## Crystals of space group F-43m and their calculated shear modulus, mean nearest-neighbour distance, elastic constant C12 and elastic constant C11

All shear modulus, mean nearest-neighbour distance, elastic constant C12 and elastic constant C11 values for the 11 crystals of space group F-43m below were calculated in SevenNet 0.13.0 at the SevenNet-0 level.

```json
[
  {"crystal": "Li4FeF7", "shear modulus (GPa)": 13.53, "mean nearest-neighbour distance (Å)": 1.88, "C12 (GPa)": 42.66, "C11 (GPa)": 55.90},
  {"crystal": "LiScRhSb", "shear modulus (GPa)": 19.47, "mean nearest-neighbour distance (Å)": 2.80, "C12 (GPa)": 111.30, "C11 (GPa)": 122.40},
  {"crystal": "MgSc2N2F2", "shear modulus (GPa)": 29.99, "mean nearest-neighbour distance (Å)": 2.08, "C12 (GPa)": 81.58, "C11 (GPa)": 126.17},
  {"crystal": "MgSc4ZnN4F4", "shear modulus (GPa)": 28.06, "mean nearest-neighbour distance (Å)": 2.07, "C12 (GPa)": 90.01, "C11 (GPa)": 135.19},
  {"crystal": "AlNiAgRu", "shear modulus (GPa)": 11.60, "mean nearest-neighbour distance (Å)": 2.64, "C12 (GPa)": 137.39, "C11 (GPa)": 140.40},
  {"crystal": "InCu4Pd", "shear modulus (GPa)": 26.61, "mean nearest-neighbour distance (Å)": 2.59, "C12 (GPa)": 117.21, "C11 (GPa)": 159.94},
  {"crystal": "MgPt4Sn", "shear modulus (GPa)": 18.20, "mean nearest-neighbour distance (Å)": 2.82, "C12 (GPa)": 155.79, "C11 (GPa)": 171.01},
  {"crystal": "ScTiCo4", "shear modulus (GPa)": 43.28, "mean nearest-neighbour distance (Å)": 2.52, "C12 (GPa)": 143.48, "C11 (GPa)": 200.09},
  {"crystal": "HfGe5N8", "shear modulus (GPa)": 79.98, "mean nearest-neighbour distance (Å)": 1.99, "C12 (GPa)": 193.16, "C11 (GPa)": 294.34},
  {"crystal": "TaNbW4", "shear modulus (GPa)": 55.44, "mean nearest-neighbour distance (Å)": 2.80, "C12 (GPa)": 220.19, "C11 (GPa)": 299.32},
  {"crystal": "TaNbW2", "shear modulus (GPa)": 40.83, "mean nearest-neighbour distance (Å)": 2.81, "C12 (GPa)": 251.93, "C11 (GPa)": 320.86}
]
```

There is a general tendency for the elastic constant C11 to be higher in crystals whose shear modulus is higher. This is not without exceptions. MgSc2N2F2, whose shear modulus of 29.99 GPa is higher than that of MgPt4Sn (18.20 GPa), has an elastic constant C11 of 126.17 GPa, which is lower than the 171.01 GPa of MgPt4Sn. Among the entries, HfGe5N8 has the highest shear modulus at 79.98 GPa, while AlNiAgRu has the lowest, at 11.60 GPa.